Calculated density of states near the Fermi level, formation energy and volume per atom for 10 crystals that contain rhodium (AM05, SIESTA). Mean atomic mass comes straight from the formula, not from the calculations.

| crystal | structure | DOS within 0.2 eV of the Fermi level (states/eV per atom) | mean atomic mass (u) | formation energy (eV/atom) | volume per atom (Å³) |
|---|---|---|---|---|---|
| Al2NiRh | Heusler | 0.604 | 53.89 | −0.830 | 12.62 |
| Al4Ni3Rh | P4/mmm | 0.513 | 48.36 | −0.738 | 12.15 |
| Al2CuRh | Heusler | 0.351 | 55.10 | −0.625 | 13.17 |
| TiRh | R-3m | 1.002 | 75.39 | −0.466 | 14.83 |
| GaRh5P | P4/mmm | 0.780 | 87.89 | −0.415 | 13.81 |
| Rh3Pb2S2 | R-3m | 0.527 | 112.46 | −0.350 | 18.80 |
| Cu2AgRh | P4/mmm | 0.607 | 84.47 | 0.123 | 13.17 |
| AgRhRu2 | P3m1 | 1.062 | 103.23 | 0.166 | 14.20 |
| Co2AgRh | P3m1 | 0.807 | 82.16 | 0.222 | 12.94 |
| Ni2AgRh | P3m1 | 1.528 | 82.04 | 0.234 | 12.96 |

The highest density of states near the Fermi level in the table is that of Ni2AgRh (1.528 states/eV per atom), the lowest that of Al2CuRh (0.351 states/eV per atom). There is a general tendency here for a higher formation energy to go with a higher density of states near the Fermi level.

The trend fails for Cu2AgRh and TiRh. Although the formation energy of Cu2AgRh is higher (0.123 eV/atom, against −0.466 eV/atom), its density of states near the Fermi level is lower, at 0.607 states/eV per atom against 1.002 states/eV per atom. Taking only the 3 crystals that contain aluminium gives a mean density of states near the Fermi level of 0.489 states/eV per atom. All other entries give 0.902 states/eV per atom.